Using VASP with LAK, the minimum direct gap and electron affinity were calculated for 8 films that contain arsenic, and the table below gives the values. Relaxed structures were taken from a prior step with PBEsol.

| crystal | crystal structure | film | minimum direct gap (eV) | electron affinity (eV) |
|---|---|---|---|---|
| BiAsO4(001) | I4_1/a | 11.6 Å | 3.45 | 4.3 |
| BAs(110) | zinc blende | 6.8 Å | 2.00 | 4.7 |
| Ga5Sb2As2P(11-20) | R3m | 4.1 Å | 1.99 | 3.6 |
| AlGaInAs3(11-20) | P3m1 | 8.2 Å | 1.80 | 3.8 |
| Al5Sb3As2(100) | I-4m2 | 4.2 Å | 1.69 | 3.6 |
| Ga3SbAs2(11-20) | P3m1 | 8.3 Å | 1.48 | 3.8 |
| Mg2AsCl(11-20) | R3m | 6.5 Å | 1.12 | 3.7 |
| GaIn4As2P3(11-20) | R3m | 6.2 Å | 1.06 | 4.5 |

The minimum direct gap spans from 1.06 eV for GaIn4As2P3(11-20) up to 3.45 eV for BiAsO4(001). Comparing electron affinity with minimum direct gap across the table reveals no clear pattern.